The following table gathers calculated change in volume per atom and distance to the site's neighbours for 9 point defects in crystals that contain gallium. The calculations were performed in SevenNet at the SevenNet-0 level.

```
crystal      crystal structure                      defect  change in volume (%)  mean distance to neighbours (Å)
AlGaInN3                  P3m1  Hg-doped, cell of 36 atoms                  0.21                            2.219
AlGa3P4                   Pmm2  Si-doped, cell of 32 atoms                 −0.84                            2.305
YGaN2                    P-4m2  Ca-doped, cell of 32 atoms                  0.11                            2.321
Al2Ga4AsP5                  Cm                    8.33% Sn                  1.14                            2.549
Ga2SbP                     R3m  Hg-doped, cell of 32 atoms                  0.91                            2.681
GaSb               zinc blende                    6.25% Ag                  0.29                            2.758
AlGaSbAs                   R3m  Te-doped, cell of 28 atoms                  2.26                            2.762
Al2Ga2Sb3As                R3m  Cd-doped, cell of 32 atoms                  0.94                            2.783
AlGaO3                    C2/m                    16.7% Cl                 64.63                            2.841
```

The change in volume per atom ranges from −0.84 % for Si-doped AlGa3P4 to 64.63 % for AlGaO3 with 16.7% Cl. Taken as a whole, the table shows the change in volume per atom increasing with the distance to the site's neighbours, albeit not in every case. The tendency does not hold for GaSb with 6.25% Ag and Al2Ga4AsP5 with 8.33% Sn. Although the distance to the site's neighbours of GaSb with 6.25% Ag is larger (2.758 Å as against 2.549 Å), its change in volume per atom of 0.29 % is smaller than the 1.14 % of Al2Ga4AsP5 with 8.33% Sn.